Listed here are 11 crystals of space group P31m together with their density, band gap, lattice parameter c and mean nearest-neighbour distance. All values were obtained from LDA calculations carried out in GPAW.

| crystal | density (g/cm³) | band gap (eV) | c (Å) | mean nearest-neighbour distance (Å) |
|---|---|---|---|---|
| PtBi2 | 13.674 | 0.00 | 6.07 | 2.76 |
| CdHg3Pb2Se3S3 | 7.009 | 0.00 | 6.85 | 2.57 |
| Cd2Hg3PbSe3S3 | 6.948 | 0.32 | 6.80 | 2.55 |
| Al5BP6 | 2.495 | 1.23 | 6.13 | 2.19 |
| GeSn5C6 | 6.924 | 1.44 | 5.68 | 2.07 |
| Hf3Ti2SiC6 | 7.929 | 0.00 | 4.49 | 2.03 |
| Ge5SnC6 | 6.238 | 2.23 | 5.35 | 1.98 |
| Al6AsN5 | 3.626 | 2.94 | 5.17 | 1.93 |
| Si5GeC6 | 3.782 | 2.20 | 5.07 | 1.88 |
| AlIn2B3N6 | 5.525 | 2.13 | 4.97 | 1.67 |
| Al2InB3N6 | 4.553 | 3.14 | 4.80 | 1.65 |

Across the table, the mean nearest-neighbour distance is usually smaller where the band gap is larger. The tendency does not hold for Cd2Hg3PbSe3S3 and Hf3Ti2SiC6: Cd2Hg3PbSe3S3 has the larger band gap of the two, 0.32 eV against 0.00 eV, but its mean nearest-neighbour distance, 2.55 Å, is larger than that of Hf3Ti2SiC6, 2.03 Å. A mean band gap of 2.74 eV is found for the 3 crystals that contain nitrogen, against 0.93 eV for all others in the table.